# A look at mean nearest-neighbour distance and band gap across crystals of space group R3m

So what's in the table: 7 crystals of space group R3m, with mean nearest-neighbour distance and band gap for each, worked out using BLYP in VASP.

| crystal | mean nearest-neighbour distance (Å) | band gap (eV) |
|---|---|---|
| TiSiC2 | 1.9570 | 1.33 |
| HfSiC2 | 1.9956 | 1.35 |
| ZrSiC2 | 2.0023 | 1.09 |
| TiMoCN | 2.1541 | 0.00 |
| Hf2CN | 2.1601 | 0.00 |
| HfMoCN | 2.2231 | 0.00 |
| Mg4CdS5 | 2.4962 | 2.20 |

As far as this table goes, mean nearest-neighbour distance and band gap look unrelated. In the series TiSiC2 1.9570 Å, ZrSiC2 2.0023 Å, HfSiC2 1.9956 Å, only one element changes down its group, but mean nearest-neighbour distance goes up and down.

Band gaps calculated with BLYP are usually smaller than measured ones.